The following table gives the mean nearest-neighbour distance and density of 11 crystals that contain cadmium. Every value in it was calculated with PET-OMat-S in UPET.

| crystal | mean nearest-neighbour distance (Å) | density (g/cm³) |
|---|---|---|
| CrAl3Cd2S8 (R-3m) | 2.45 | 3.680 |
| Mg3CdTe4 (P-43m) | 2.83 | 4.127 |
| Sc3Cd (P6_3/mmc) | 3.16 | 4.441 |
| CdS (P3m1) | 2.57 | 4.587 |
| Mg3ZnCd4Te5Se3 (Pm) | 2.69 | 4.734 |
| Cd4SeS3 (P3m1) | 2.58 | 4.791 |
| Cd8Te5S3 (P3m1) | 2.70 | 5.242 |
| CdHg4S5 (Imm2) | 2.59 | 6.661 |
| Cd2SnO4 (Pbam) | 2.16 | 7.261 |
| CdCuAg (Cmcm) | 2.68 | 9.037 |
| Li2Cd2Pd7Pt5 (I-42m) | 2.74 | 13.121 |

The mean nearest-neighbour distance ranges from 2.16 Å for Cd2SnO4 up to 3.16 Å for Sc3Cd. Here mean nearest-neighbour distance and density do not follow each other in any obvious way. With 2.70 Å and 2.68 Å, Cd8Te5S3 and CdCuAg are almost equal in mean nearest-neighbour distance. Their density, however, is 5.242 g/cm³ and 9.037 g/cm³.